This entry lists 10 crystals of space group Cmcm together with their mean nearest-neighbour distance and maximum zone-centre phonon frequency without LO shift, which I obtained from PET-OMat-S calculations in UPET 0.3.1.

| crystal | mean nearest-neighbour distance (Å) | max. phonon at Γ, no LO shift (cm⁻¹) |
|---|---|---|
| ZrGeH3 | 1.91 | 1388 |
| CoB | 1.95 | 679 |
| Fe3B | 2.10 | 586 |
| NaCrF3 | 2.17 | 491 |
| Co6Ir | 2.38 | 313 |
| CsCu2Cl3 | 2.53 | 279 |
| ThZn4Co | 2.59 | 239 |
| LuSi | 2.68 | 348 |
| LiSb2 | 3.02 | 290 |
| SrBi2 | 3.36 | 124 |

The highest maximum zone-centre phonon frequency without LO shift here belongs to ZrGeH3, at 1388 cm⁻¹. At the other end is SrBi2, with 124 cm⁻¹. Where the mean nearest-neighbour distance is larger, the maximum zone-centre phonon frequency without LO shift tends to be lower, with some exceptions. LuSi does not fit this: its mean nearest-neighbour distance is larger than that of CsCu2Cl3 (2.68 Å against 2.53 Å), yet its maximum zone-centre phonon frequency without LO shift is higher (348 cm⁻¹ against 279 cm⁻¹). A further exception appears when I compare LiSb2 with ThZn4Co. LiSb2 has the larger mean nearest-neighbour distance of the two, 3.02 Å against 2.59 Å, yet the maximum zone-centre phonon frequency without LO shift of LiSb2 is higher, with 290 cm⁻¹ against 239 cm⁻¹ for ThZn4Co.